The volume per atom, product of resistivity and mean free path and basal-plane Drude plasma energy given below were computed for 10 crystals of two elements at the r2SCAN level, with the unnamed code used for all runs.

| crystal | structure | volume per atom (Å³) | resistivity × mean free path (×10⁻¹⁶ Ω m²) | basal-plane Drude plasma energy (eV) |
|---|---|---|---|---|
| TaP2 | P6/mmm | 14.590 | 5.537 | 9.2 |
| Sn2O | CdI2 type | 19.666 | 9.562 | 8.9 |
| WSi2 | I4/mmm | 13.412 | 51.658 | 2.6 |
| IrB2 | P6_3/mmc | 9.496 | 8.669 | 5.1 |
| TiH2 | rutile | 8.159 | 32.613 | 2.3 |
| YB2 | I4/mmm | 15.828 | 10.030 | 4.5 |
| V2Sn | I4/mmm | 15.672 | 13.068 | 3.9 |
| TiCd | P4/nmm | 18.741 | 15.784 | 4.5 |
| Na2Zn | I4/mcm | 26.134 | 16.432 | 4.0 |
| CaPt5 | P6/mmm | 18.127 | 11.915 | 4.7 |

In terms of product of resistivity and mean free path, WSi2 comes out on top with 51.658 ×10⁻¹⁶ Ω m², and TaP2 at the bottom with 5.537 ×10⁻¹⁶ Ω m². Where a crystal has a higher basal-plane Drude plasma energy than another, its product of resistivity and mean free path is in most cases smaller. Exceptions exist, such as Sn2O compared with IrB2. The basal-plane Drude plasma energy of Sn2O (8.9 eV) is higher than that of IrB2 (5.1 eV), but its product of resistivity and mean free path (9.562 ×10⁻¹⁶ Ω m²) is larger than 8.669 ×10⁻¹⁶ Ω m².